**Computed ionisation energy, band gap, surface energy and electron affinity for films that contain arsenic**

In a series of Quantum ESPRESSO calculations with PBE, the ionisation energy, band gap, surface energy and electron affinity were determined for 10 films that contain arsenic, and the table summarizes the outcome.

| crystal | crystal structure | film | ionisation energy (eV) | band gap (eV) | surface energy (J/m²) | electron affinity (eV) |
|---|---|---|---|---|---|---|
| PbAs2O6(11-20) | P-31m | 5.0 Å | 6.802 | 3.3 | 0.352 | 3.51 |
| AlGa2As2P(010) | Imm2 | 4.0 Å | 5.323 | 1.8 | 0.513 | 3.54 |
| In2AsP(11-20) | R3m | 4.3 Å | 5.244 | 1.7 | 0.400 | 3.57 |
| In5As4P(11-20) | R3m | 4.3 Å | 5.155 | 1.6 | 0.370 | 3.59 |
| LiMnAsO4(100) | I-4 | 12.4 Å | 6.092 | 1.5 | 0.518 | 4.55 |
| Ga4InAs5(11-20) | R3m | 4.1 Å | 5.207 | 1.5 | 0.393 | 3.70 |
| GaIn2AsP2(010) | Imm2 | 4.2 Å | 5.037 | 1.2 | 0.445 | 3.87 |
| Al3Sb2As(11-20) | P3m1 | 8.6 Å | 4.977 | 0.9 | 0.526 | 4.11 |
| LiCdAs(110) | half-Heusler | 8.9 Å | 4.202 | 0.5 | 0.465 | 3.69 |
| Ga5As4P(11-20) | R3m | 6.0 Å | 5.080 | 0.4 | 0.619 | 4.70 |

The band gap of PbAs2O6(11-20), 3.3 eV, is the largest in the set, whereas that of Ga5As4P(11-20), 0.4 eV, is the smallest. The band gap and the electron affinity broadly move in opposite directions, so that crystals whose band gap is larger usually have a smaller electron affinity. One pair that departs from this trend is LiMnAsO4(100) and LiCdAs(110). Although the band gap of LiMnAsO4(100) is larger (1.5 eV compared with 0.5 eV), its electron affinity of 4.55 eV is larger than the 3.69 eV found for LiCdAs(110).